This entry collects effective hole mass and formation energy of 9 crystals that contain tantalum. We calculated everything with PBEsol, using Quantum ESPRESSO.

```
crystal             hole mass (mₑ)  formation energy (eV/atom)
TaVO5 (P2_1/m)                 2.5                      -2.594
Ta3SbO10 (Pmm2)                2.0                      -2.470
TaSbO5 (Pm)                    2.0                      -2.050
MgTaNbO6 (P-42_1m)             2.0                      -2.864
Ta2ZnO6 (P4_2/mnm)             1.9                      -2.596
LaScTa2O8 (I-4)                1.7                      -3.203
RbLiTa2O6 (R3m)                1.5                      -2.667
TaRhO4 (I4_1md)                1.4                      -2.024
NaTaO2 (P6_3/mmc)              0.6                      -2.301
```

Of all crystals in the table, TaRhO4 has the highest formation energy (-2.024 eV/atom) and LaScTa2O8 the lowest formation energy (-3.203 eV/atom). There is no obvious pattern linking formation energy to effective hole mass among these crystals.